For this exercise I calculated the elastic constant C33, Young's modulus, formation energy and band gap of 8 crystals of space group I-4m2 with PBEsol+D3(BJ), running SIESTA, and collected the results in the table below.

| crystal | C33 (GPa) | Young's modulus (GPa) | formation energy (eV/atom) | band gap (eV) |
|---|---|---|---|---|
| MgCd4Se5 | 64 | 38.69 | -0.63 | 1.0 |
| Cd4HgSe5 | 66 | 37.10 | -0.42 | 0.3 |
| Mg4CdSe3S2 | 60 | 40.71 | -1.17 | 2.2 |
| Zn5Te2S3 | 81 | 65.74 | -0.48 | 1.3 |
| Zn4CdSe3S2 | 100 | 70.19 | -0.59 | 1.4 |
| Zn2HgTe2Se | 65 | 44.94 | -0.18 | 0.4 |
| Mg2HgTe2Se | 44 | 30.47 | -0.63 | 1.0 |
| Al5As2P3 | 120 | 109.59 | -0.45 | 1.3 |

Of all entries, Al5As2P3 has the highest Young's modulus, at 109.59 GPa, and Mg2HgTe2Se the lowest, at 30.47 GPa. A higher elastic constant C33 tends to come with a higher Young's modulus here, although the pattern is not strict. Among the exceptions I count Cd4HgSe5 and Mg4CdSe3S2. Here the crystal with the higher elastic constant C33, Cd4HgSe5 (66 GPa against 60 GPa), has the lower Young's modulus (37.10 GPa against 40.71 GPa). A mean Young's modulus of 36.62 GPa holds for the 3 crystals that contain magnesium, and one of 65.51 GPa for all others.